Calculated mean nearest-neighbour distance, net spin moment per atom and density of crystals that contain manganese

The table below lists the mean nearest-neighbour distance, net spin moment per atom and density of 14 crystals that contain manganese, as they were calculated with PBE in SIESTA.

```
crystal,structure,mean nearest-neighbour distance (Å),net moment per atom (μB),density (g/cm³)
MnSe,wurtzite,2.5666,2.50,4.27
MnFeCo2Ni2Pd2,Pmmm,2.5922,1.48,9.24
MgMnS2,Cm,2.6080,1.25,3.27
MnCdSe2,R3m,2.5903,1.25,4.83
MnCoIrSi,F-43m,2.5416,1.25,10.98
MnAl,CsCl type,2.5580,0.96,5.28
MnTl2CoCl6,P-3m1,2.6592,0.80,4.70
Ba2MnFeO6,P4/mmm,2.1424,0.70,6.41
Mn2GaB2,Cmmm,2.0207,0.20,7.16
Mn3CrO8,C2/m,1.8923,0.09,5.05
Mn3IrP,P-4m2,2.3451,0.00,7.95
KMnSb,P4/nmm,3.0223,0.00,4.11
MnAu,CsCl type,2.7731,0.00,12.74
MnS,NiAs type,2.5431,0.00,4.39
```

No clear relation between the net spin moment per atom and the density appeared in this table.